The distance to the site's neighbours and change in volume per atom of 6 point defects in crystals that contain tungsten were calculated with PET-MAD-S 1.6+D3(BJ) in UPET 0.3.1 and are listed below.

| crystal | crystal structure | defect | mean distance to neighbours (Å) | change in volume (%) |
|---|---|---|---|---|
| W2SeS3 | P-3m1 | 16.7% As | 2.5961 | 2.271 |
| W2Se3S | P3m1 | As-doped, cell of 24 atoms | 2.5395 | 0.433 |
| WTeS | R3m | As-doped, cell of 36 atoms | 2.5467 | 0.179 |
| WMoO4 | P-6m2 | Ta-doped, +2% biaxial strain in the (0001) plane, cell of 24 atoms | 2.0766 | -0.050 |
| WMoSe2S2 | P-6m2 | V-doped, cell of 24 atoms | 2.4638 | -0.495 |
| WMoSe3S | Pmn2_1 | 16.7% P | 2.4302 | -2.391 |

The distance to the site's neighbours tends to be larger where the change in volume per atom is larger. Counterexample: As-doped W2Se3S and As-doped WTeS. Change in volume per atom: 0.433 % and 0.179 %. Distance to the site's neighbours: 2.5395 Å and 2.5467 Å. So As-doped W2Se3S has the larger change in volume per atom and yet the smaller distance to the site's neighbours. The distance to the site's neighbours is largest for W2SeS3 with 16.7% As (2.5961 Å) and smallest for Ta-doped WMoO4 (2.0766 Å). For the 3 crystals that contain molybdenum, the distance to the site's neighbours averages 2.3235 Å. For the remaining crystals it averages 2.5608 Å.